## Data on mean nearest-neighbour distance and band gap for crystals of space group F-43m that contain oxygen

Covered here: 12 crystals of space group F-43m that contain oxygen, each with its mean nearest-neighbour distance and band gap as calculated by PBEsol in Quantum ESPRESSO 7.5.

```
crystal     mean nearest-neighbour distance (Å)  band gap (eV)
SrZrHfPbO6                                 2.23            3.0
BaNaNbBiO6                                 2.19            0.0
KSrNbBiO6                                  2.19            0.0
NaNbSnBiO6                                 2.18            0.0
BaSrTiPbO6                                 2.16            1.8
RbLaTiNbO6                                 2.14            0.0
KLiTaNbO6                                  2.14            1.9
BaMgZrTiO6                                 2.14            1.5
BaSrLiReO6                                 2.09            1.9
BaSrNiAsO6                                 2.07            0.0
BaLaPbPO6                                  2.03            2.8
NaLiTi4O8                                  2.01            0.0
```

Values of mean nearest-neighbour distance range from 2.01 Å for NaLiTi4O8 up to 2.23 Å for SrZrHfPbO6. Here, mean nearest-neighbour distance and band gap show no consistent connection.